## Calculated mean nearest-neighbour distance and band gap of crystals of four elements

For 8 crystals of four elements we list here the mean nearest-neighbour distance and band gap, which were obtained from calculations with r2SCAN, carried out in the unnamed code.

```
crystal,structure,mean nearest-neighbour distance (Å),band gap (eV)
Cs6BrCl3O,R-3c,3.10,2.5
Ca3Ag3As2P,P-6,2.79,0.0
Ti2Pd3MoGe3,Amm2,2.54,0.0
GaIn3AsP3,Cm,2.47,0.9
Ti3CoNi4Si4,Pm,2.34,0.0
TiWBC,R3m,2.19,0.0
Nb2VCN2,P-6m2,2.16,0.0
Sc2P3H3O9,P6_3/m,1.54,5.3
```

The mean nearest-neighbour distances range from 1.54 Å for Sc2P3H3O9 up to 3.10 Å for Cs6BrCl3O. As far as this set of crystals is concerned, the mean nearest-neighbour distance gives no clear indication of the band gap.